We report the elastic constant C11 and elastic constant C12 of 16 crystals that contain titanium, calculated at the CHGNet 0.3.0 level with the chgnet package.

```json
[
  {"crystal": "TiVO4", "structure": "I-4m2", "C11 (GPa)": 183, "C12 (GPa)": 213.1},
  {"crystal": "TiC", "structure": "rock salt", "C11 (GPa)": 443, "C12 (GPa)": 190.8},
  {"crystal": "TiVO4", "structure": "R-3m", "C11 (GPa)": 302, "C12 (GPa)": 178.7},
  {"crystal": "Hf2TiMoO8", "structure": "P-42m", "C11 (GPa)": 358, "C12 (GPa)": 173.8},
  {"crystal": "TiTaO4", "structure": "R-3m", "C11 (GPa)": 352, "C12 (GPa)": 168.9},
  {"crystal": "TiZn4SiO8", "structure": "F-43m", "C11 (GPa)": 208, "C12 (GPa)": 163.9},
  {"crystal": "TiO2", "structure": "rutile", "C11 (GPa)": 247, "C12 (GPa)": 160.6},
  {"crystal": "SrTiFe2O6", "structure": "P4/mmm", "C11 (GPa)": 291, "C12 (GPa)": 146.9},
  {"crystal": "SrTiRu2O6", "structure": "P4/mmm", "C11 (GPa)": 344, "C12 (GPa)": 146.3},
  {"crystal": "MgTi2NiO6", "structure": "R3", "C11 (GPa)": 249, "C12 (GPa)": 124.1},
  {"crystal": "TiTaO4", "structure": "I-4m2", "C11 (GPa)": 268, "C12 (GPa)": 121.1},
  {"crystal": "LiTiO2", "structure": "P4/mmm", "C11 (GPa)": 165, "C12 (GPa)": 119.3},
  {"crystal": "Sr2TiMnO6", "structure": "P4/mmm", "C11 (GPa)": 213, "C12 (GPa)": 95.1},
  {"crystal": "TiO2", "structure": "Fd-3m", "C11 (GPa)": 140, "C12 (GPa)": 86.1},
  {"crystal": "NaTiAgWO6", "structure": "R3", "C11 (GPa)": 172, "C12 (GPa)": 76.5},
  {"crystal": "Li2TiMoO6", "structure": "R3", "C11 (GPa)": 148, "C12 (GPa)": 75.0}
]
```

Where the elastic constant C12 is higher, the elastic constant C11 is usually higher too. For TiVO4 (I-4m2) and SrTiRu2O6, the trend is reversed: 213.1 GPa against 146.3 GPa in elastic constant C12, but 183 GPa against 344 GPa in elastic constant C11, so the elastic constant C11 of TiVO4 (I-4m2) is lower. A further exception is TiZn4SiO8: its elastic constant C12 of 163.9 GPa is higher than the 121.1 GPa of TiTaO4 (I-4m2), yet its elastic constant C11 of 208 GPa is lower than that of TiTaO4 (I-4m2) (268 GPa). We find the lowest elastic constant C12 for Li2TiMoO6, 75.0 GPa, and the highest for TiVO4 (I-4m2), 213.1 GPa.